### Calculated ionisation energy and effective electron mass of sheets that contain antimony

For 7 sheets that contain antimony, the ionisation energy and effective electron mass were calculated with r2SCAN+D3(BJ) using VASP 6.6.1. The results are given below.

\begin{tabular}{lrrr}
\hline
crystal & form & ionisation energy (eV) & electron mass (mₑ) \\
\hline
Bi3SbTe6 & single layer & 5.41 & 0.11 \\
Sb4Te3Se3 & single layer & 5.24 & 0.12 \\
BiSb3Te4Se2 & single layer & 5.18 & 0.11 \\
Sb2S3 & 3 layers & 5.60 & 0.16 \\
BiSb5Te9 & single layer & 5.14 & 0.11 \\
Ge3Sb2O9 & 2 layers & 5.88 & 1.87 \\
SbPO4 & single layer & 6.98 & 2.20 \\
\hline
\end{tabular}

The 4 crystals that contain tellurium have a mean effective electron mass of 0.11 mₑ, the others one of 1.41 mₑ. The effective electron mass and the ionisation energy generally rise together across the table. The tendency does not hold for Sb4Te3Se3 and Bi3SbTe6. The effective electron mass of Sb4Te3Se3 is larger, 0.12 mₑ against 0.11 mₑ, but its ionisation energy, 5.24 eV, is lower than that of Bi3SbTe6, 5.41 eV.